Here we look at 7 sheets that contain selenium. Their effective electron mass, energy above the bulk and band gap were calculated with PBE+D3(BJ), using GPAW 26.7.0, and are given in the table.

```
crystal              form  electron mass (mₑ)  energy above the bulk (J/m²)  band gap (eV)
HfPtSe3S         4 layers                0.44                         0.514          0.318
ScSb3Te4Se2      2 layers                0.16                         0.475          0.301
SnSe2            4 layers                0.32                         0.374          0.580
Ta2Se5           2 layers                0.35                         0.318          0.624
Ga5InSe4S2       2 layers                0.16                         0.304          1.534
NbSe2Br2     single layer                0.95                         0.300          1.062
Al2TeSe      single layer                0.45                         0.284          1.563
```

When we compare the band gap with the energy above the bulk, we see that a larger band gap usually comes with a lower energy above the bulk. HfPtSe3S and ScSb3Te4Se2 depart from this pattern. The band gap is larger for HfPtSe3S (0.318 eV) than for ScSb3Te4Se2 (0.301 eV), yet the energy above the bulk of HfPtSe3S, at 0.514 J/m², is higher than the 0.475 J/m² found for ScSb3Te4Se2. Looking at the band gap, the two ends are Al2TeSe (1.563 eV) and ScSb3Te4Se2 (0.301 eV).